We calculated the minimum direct gap and density of 12 crystals of space group Cm that contain nitrogen with PBEsol, using VASP. The table collects the results.

```
crystal,minimum direct gap (eV),density (g/cm³)
ScIn3N4,0.7,6.10
YSc4In2N7,0.8,5.87
Sc3GaInN5,1.4,5.80
Sc2Al3In2N7,2.4,5.65
ScGa5N6,2.2,5.59
LaSc5GaN7,0.8,5.23
Sc2Al3Ga2N7,2.4,5.07
Sc5AlInN7,1.1,5.00
AlGa2As3N6,1.2,4.92
YSc4Al2N7,1.0,4.57
Al6GaAs6N,0.6,4.02
MgZrAl4N6,3.5,3.70
```

The minimum direct gap and the density vary here without any clear connection.